# Calculated change in volume per atom, density of states near the Fermi level and distance to the site's neighbours for point defects in crystals that contain zirconium

The change in volume per atom, density of states near the Fermi level and distance to the site's neighbours given below for 7 point defects in crystals that contain zirconium come from calculations with r2SCAN in VASP.

| crystal | crystal structure | defect | change in volume (%) | DOS within 0.4 eV of the Fermi level (states/eV per atom) | mean distance to neighbours (Å) |
|---|---|---|---|---|---|
| ZrAl3 | I4/mmm | 4.17% Hg | 1.2 | 0.25 | 2.95 |
| ZrTiCN | R3m | 12.5% B | 1.1 | 0.27 | 2.22 |
| Zr4TiCN4 | Immm | 25% O | 0.3 | 0.40 | 2.33 |
| Zr2Fe | I4/mcm | 12.5% Mn | 0.1 | 1.01 | 2.74 |
| ZrCuSi2 | P4/nmm | 12.5% Ta | −1.5 | 0.29 | 2.83 |
| ZrHfV4 | F-43m | W-doped, cell of 24 atoms | −1.6 | 1.76 | 2.99 |
| SrZrIn6 | P4/mmm | 8.33% Al | −2.1 | 0.45 | 3.23 |

W-doped ZrHfV4 stands out with the highest density of states near the Fermi level, 1.76 states/eV per atom, whereas the lowest value, 0.25 states/eV per atom, is found for ZrAl3 with 4.17% Hg. As a rule, though not in every case, the crystals with a larger change in volume per atom are those with a lower density of states near the Fermi level. Zr4TiCN4 with 25% O and ZrCuSi2 with 12.5% Ta run against this tendency. Although the change in volume per atom of Zr4TiCN4 with 25% O is larger, 0.3 % as against −1.5 %, its density of states near the Fermi level (0.40 states/eV per atom) is higher than that of ZrCuSi2 with 12.5% Ta (0.29 states/eV per atom).